**Substitution energy, maximum gap near the Fermi level and change in volume per atom of point defects in crystals that contain zinc**

In this exercise we look at 9 point defects in crystals that contain zinc. For each one, the substitution energy, maximum gap near the Fermi level and change in volume per atom were calculated with PBEsol, using the unnamed code.

```
crystal,crystal structure,defect,substitution energy (eV),max. gap near the Fermi level (eV),change in volume (%)
MgZn3Te4,Pmm2,"Cd-doped, cell of 32 atoms",0.079,1.3,1.3
ZnSnP2,I-42d,"B-doped, cell of 40 atoms",0.983,1.0,-4.0
ZnS,R3m,"Te-doped, cell of 30 atoms",1.278,1.8,2.6
Mg2Zn3Te5,R3m,"As-doped, cell of 40 atoms",1.708,1.3,-1.3
ZnSe,wurtzite,"Ag-doped, cell of 36 atoms",1.901,1.1,0.6
ScZnAlO4,R3m,"In-doped, −3% biaxial strain in the (0001) plane, cell of 28 atoms",1.998,2.5,2.3
ZnCN2,I-42d,"As-doped, cell of 32 atoms",2.396,2.6,5.1
ZnMoO4,P2/c,"Hg-doped, cell of 24 atoms",2.801,1.9,4.9
Mg3Zn2O5,R-3m,"P-doped, cell of 40 atoms",7.101,1.1,4.5
```

Comparing the columns, crystals with a larger maximum gap near the Fermi level mostly have a larger change in volume per atom as well. An exception appears with Cd-doped MgZn3Te4 and P-doped Mg3Zn2O5. Although Cd-doped MgZn3Te4 has the larger maximum gap near the Fermi level (1.3 eV against 1.1 eV), its change in volume per atom of 1.3 % is smaller than the 4.5 % of P-doped Mg3Zn2O5. The mean maximum gap near the Fermi level is 1.2 eV for the 3 crystals that contain magnesium and 1.8 eV for those that do not. These are neutral defects, and the energies count atoms as exchanged with the pure elements.